Crystals that contain carbon: formation energy, volume per atom and density

The table below collects the formation energy, volume per atom and density of 11 crystals that contain carbon, all of them calculated with AM05 in VASP 6.6.1.

```
crystal             formation energy (eV/atom)  volume per atom (Å³)  density (g/cm³)
HfTa3C2 (P6_3/mmc)                     -0.4925                 14.02            14.71
Ta3RuC2 (P6_3/mmc)                     -0.4938                 12.68            14.58
HfMo2C3 (P-3m1)                        -0.3031                 10.67            10.55
HfSiC2 (R3m)                           -0.0016                 12.93             7.40
GeSnPbC (Pmm2)                          0.8274                 23.50             7.25
Cd3Sn3B2C2 (P-6m2)                      0.9379                 17.51             7.01
YNi2B2C (I4/mmm)                       -0.5393                 10.53             6.31
Ge3C (P-3m1)                            0.5433                 17.35             5.50
SnGeSiC (P3m1)                          0.3964                 18.49             5.19
Si2Ge3C (P3m1)                          0.4094                 18.40             4.30
Li2GeC (P6_3/mmc)                       0.7915                 12.69             3.22
```

A tendency can be seen between the two properties, in that a higher formation energy usually comes with a larger volume per atom. A departure from this tendency is seen for Li2GeC and SnGeSiC. Of the two, Li2GeC has the higher formation energy, 0.7915 eV/atom compared with 0.3964 eV/atom, whereas its volume per atom, 12.69 Å³, is smaller than the 18.49 Å³ of SnGeSiC.